# Calculated density and density of states near the Fermi level of crystals of space group P4/mmm that contain tin

The table below lists the density and density of states near the Fermi level of 12 crystals of space group P4/mmm that contain tin, as calculated with PBE in VASP 6.6.1.

```
crystal     density (g/cm³)  DOS within 0.2 eV of the Fermi level (states/eV per atom)
SnSb                    6.7                                                        0.6
Ni4AgAuSn2             10.8                                                        0.6
Y2InPdSn4               7.5                                                        0.5
CaMgSn2                 4.8                                                        0.4
Mg6InSn                 3.5                                                        0.4
HgSnTeSe                7.7                                                        0.4
InAu6Sn                15.2                                                        0.3
Cu6AuSn                10.3                                                        0.3
Ca2RuSnO6               5.2                                                        0.3
CdSnSe2                 6.3                                                        0.2
ZnCdSn2O4               6.9                                                        0.2
MgSnTeS                 4.8                                                        0.1
```

Within this set of crystals, the density of states near the Fermi level shows no evident dependence on the density. Of the crystals in the table, InAu6Sn has the highest density, at 15.2 g/cm³, and Mg6InSn has the lowest, at 3.5 g/cm³. As is usual for PBE, the volumes are slightly larger than measured. The densities are correspondingly slightly too low. Whether all of these crystals can be made is not shown by calculations of this kind. Several may exist only on paper.